# Results for crystals that contain strontium: band gaps

Listed in the table are the band gaps of 10 crystals that contain strontium, computed with WC using the Quantum ESPRESSO code. The structures themselves come from an earlier relaxation with PBEsol, not from the method used for the properties. The mean atomic mass in the table is not a calculated result. It follows directly from the chemical formula.

| crystal | band gap (eV) | mean atomic mass (u) |
|---|---|---|
| Sr2TlCdHg4 (R-3m) | 0.00 | 161.80 |
| SrInSn (Pnma) | 0.00 | 107.05 |
| Ba2SrHf3O9 (Cmmm) | 3.68 | 69.45 |
| SrAu2O4 (I4_1/a) | 1.61 | 77.94 |
| BaSrSnO4 (Cmc2_1) | 2.75 | 58.24 |
| SrMoO3 (I4/mcm) | 0.00 | 46.31 |
| SrHfN2 (R-3m) | 0.20 | 73.53 |
| SrTiO3 (I4/mcm) | 1.96 | 36.70 |
| BaSrV2O6 (P4/mmm) | 0.00 | 42.28 |
| SrZrN2 (R-3m) | 0.17 | 51.71 |

It helps to split the table in two. Of the crystals, 3 contain barium, and their mean band gap is 2.14 eV, whereas the other crystals have a mean of 0.56 eV. We looked for a connection between mean atomic mass and band gap in these data but found none that is clear.

It is worth knowing that WC usually gives band gaps smaller than those found by measurement.